**Table of crystals of two elements with density, volume per atom and maximum zone-centre phonon frequency without LO shift**

What follows is a table of 9 crystals of two elements. The density, volume per atom and maximum zone-centre phonon frequency without LO shift in it were calculated at the MACE-MPA-0+D3(BJ) level with MACE.

```
crystal,density (g/cm³),volume per atom (Å³),"max. phonon at Γ, no LO shift (cm⁻¹)"
HgS (zinc blende),7.4,26.09,169
AuI (P4_2/ncm),8.5,31.62,200
YN (rock salt),5.9,14.51,220
AlSb (wurtzite),4.3,28.92,294
InS (R3m),4.5,26.97,302
MgS (zinc blende),2.1,22.40,323
WSi2 (P6_222),10.1,13.11,453
GeO2 (rutile),6.1,9.56,794
Al4C3 (R-3m),3.0,11.39,798
```

The largest volume per atom in the table belongs to AuI (31.62 Å³). The smallest belongs to GeO2 (9.56 Å³). There is a general tendency for the volume per atom to be smaller when the maximum zone-centre phonon frequency without LO shift is higher, but it is a tendency, not a strict rule. For AlSb and HgS, the maximum zone-centre phonon frequency without LO shift is 294 cm⁻¹ and 169 cm⁻¹, and the volume per atom is 28.92 Å³ and 26.09 Å³. Here the crystal with the higher maximum zone-centre phonon frequency without LO shift has the larger volume per atom, against the tendency.